Crystals of four elements, maximum atomic spin moments

Here are 6 crystals of four elements. Their maximum atomic spin moments were calculated with revPBE in Quantum ESPRESSO. Relaxation was done separately, with LDA. Only the mean atomic mass is not a calculated value. It follows from the formula.

| crystal | structure | mean atomic mass (u) | max. spin moment of an atom (μB) |
|---|---|---|---|
| Sr2TiMnO6 | Fm-3m | 37 | 2.29 |
| ZnCdNi4O8 | F-43m | 39 | 0.75 |
| CaCdNi4O8 | F-43m | 37 | 0.74 |
| Ca2TiMnO6 | P4/mmm | 28 | 2.26 |
| Sr2TiMnSe6 | Fm-3m | 75 | 3.02 |
| VIrRu2O8 | Pm | 48 | 0.47 |

At 3.02 μB, the maximum atomic spin moment of Sr2TiMnSe6 is the largest here. The maximum atomic spin moment of VIrRu2O8, 0.47 μB, is the smallest. Here the mean atomic mass and the maximum atomic spin moment look unrelated. Split the table: the 3 crystals that contain titanium average 2.52 μB in maximum atomic spin moment, the others 0.65 μB.